Table of point defects in crystals that contain nickel: gap between filled and empty levels, maximum atomic spin moment and defect formation energy

Calculated gap between filled and empty levels, maximum atomic spin moment and defect formation energy are given for 8 point defects in crystals that contain nickel. The calculations were done with PBE in GPAW.

| crystal | crystal structure | defect | gap between filled and empty levels (eV) | max. spin moment of an atom (μB) | defect formation energy (eV) |
|---|---|---|---|---|---|
| KNiP3O9 | R3 | O vacancy (site 3 of 3), cell of 27 atoms | 1.2 | 1.674 | 3.635 |
| NiH2SO5 | C2/c | S-on-Ni antisite, cell of 36 atoms | 1.1 | 1.659 | 4.112 |
| NiCO3 | R-3c | O vacancy, cell of 29 atoms | 1.0 | 1.583 | 4.372 |
| InNi2SbO6 | R3 | Sb-on-In antisite, cell of 40 atoms | 0.6 | 1.600 | 1.540 |
| NiN2O6 | Pa-3 | N vacancy, cell of 35 atoms | 0.3 | 1.618 | 2.531 |
| RbNiCl3 | P6_3/mmc | Rb vacancy, cell of 29 atoms | 0.0 | 1.360 | 4.057 |
| AlNi2SbO6 | R3 | Ni vacancy (site 1 of 2), cell of 39 atoms | 0.0 | 1.526 | 1.042 |
| Ga2NiS4 | – | S vacancy (4-fold site), sheet, cell of 27 atoms | 0.0 | 1.146 | 1.382 |

Crystals with a larger gap between filled and empty levels mostly have a larger maximum atomic spin moment as well. This is a tendency, not a strict rule. One exception is the O vacancy in NiCO3 compared with the N vacancy in NiN2O6: the O vacancy in NiCO3 has the larger gap between filled and empty levels of the two (1.0 eV against 0.3 eV), yet its maximum atomic spin moment is smaller (1.583 μB against 1.618 μB). Neutral defects are considered. The energies are for atoms exchanged with the pure elements.